Calculated elastic constant C12, longitudinal speed of sound, elastic constant C11 and Debye temperature for 12 crystals that contain nitrogen are tabulated here. Method: PET-OMAD-S, program: UPET 0.3.1.

| crystal | structure | C12 (GPa) | longitudinal speed of sound (km/s) | C11 (GPa) | elastic Debye temperature (K) |
|---|---|---|---|---|---|
| TaN | WC type | 182 | 6.2 | 566 | 543 |
| TaWMoN3 | P3m1 | 202 | 6.3 | 534 | 505 |
| ZrTi2W3N6 | P3m1 | 165 | 7.1 | 515 | 637 |
| NbN | WC type | 174 | 8.1 | 512 | 711 |
| MoN2 | P6_3/mmc | 188 | 8.8 | 481 | 790 |
| Hf5C2N3 | R-3m | 130 | 5.9 | 462 | 508 |
| Zr2HfC2N | P3m1 | 120 | 7.0 | 434 | 600 |
| Sc4InN5 | I4/mmm | 83 | 8.4 | 400 | 742 |
| Sc6GaN7 | R-3m | 100 | 8.7 | 391 | 774 |
| Y3InN4 | I4/mmm | 79 | 6.7 | 300 | 540 |
| Pt2BrN | P-4m2 | 60 | 3.6 | 168 | 195 |
| NaNO3 | R-3c | 21 | 4.6 | 60 | 371 |

In most cases a higher elastic constant C11 comes with a higher elastic constant C12. The comparison between ZrTi2W3N6 and MoN2 breaks the pattern. The elastic constant C11 is 515 GPa for ZrTi2W3N6 and 481 GPa for MoN2, but the elastic constant C12 of ZrTi2W3N6, 165 GPa, is lower than the 188 GPa found for MoN2. The elastic constant C12 spans 21 GPa (NaNO3) to 202 GPa (TaWMoN3).